**A table of density, mean nearest-neighbour distance and density of states near the Fermi level for crystals that contain lanthanum**

The following table gives 9 crystals that contain lanthanum together with their density, mean nearest-neighbour distance and density of states near the Fermi level, as obtained from PBEsol calculations run in Quantum ESPRESSO. The mean atomic mass was not obtained from the calculations but simply worked out from each formula.

<table>
<tr><th>crystal</th><th>mean atomic mass (u)</th><th>density (g/cm³)</th><th>mean nearest-neighbour distance (Å)</th><th>DOS within 0.2 eV of the Fermi level (states/eV per atom)</th></tr>
<tr><td>LaInAg2 (Heusler)</td><td>117.4</td><td>8.7</td><td>3.077</td><td>0.39</td></tr>
<tr><td>LaCoGe2 (Cmcm)</td><td>85.8</td><td>7.6</td><td>2.526</td><td>0.58</td></tr>
<tr><td>La3Ni2B2N3 (I4/mmm)</td><td>59.8</td><td>7.2</td><td>2.024</td><td>0.38</td></tr>
<tr><td>LaCo2Si (R-3m)</td><td>71.2</td><td>7.1</td><td>2.449</td><td>0.85</td></tr>
<tr><td>LaI (NiAs type)</td><td>132.9</td><td>7.1</td><td>3.269</td><td>0.56</td></tr>
<tr><td>LaH (NiAs type)</td><td>70.0</td><td>6.8</td><td>2.596</td><td>0.67</td></tr>
<tr><td>LaZn (CsCl type)</td><td>102.1</td><td>6.8</td><td>3.195</td><td>1.01</td></tr>
<tr><td>LaB2 (P6/mmm)</td><td>53.5</td><td>6.7</td><td>2.220</td><td>0.57</td></tr>
<tr><td>La6ZnGeC2 (P4/mmm)</td><td>99.5</td><td>6.3</td><td>2.754</td><td>0.96</td></tr>
</table>

Of all the crystals in the table, LaI has the largest mean nearest-neighbour distance, at 3.269 Å, and La3Ni2B2N3 the smallest mean nearest-neighbour distance, at 2.024 Å. Crystals with a larger mean nearest-neighbour distance tend to have a higher mean atomic mass as well, although the trend is not strict. One exception is worth pointing out: LaH has a larger mean nearest-neighbour distance than LaCoGe2 (2.596 Å against 2.526 Å), but its mean atomic mass is lower, 70.0 u compared with 85.8 u.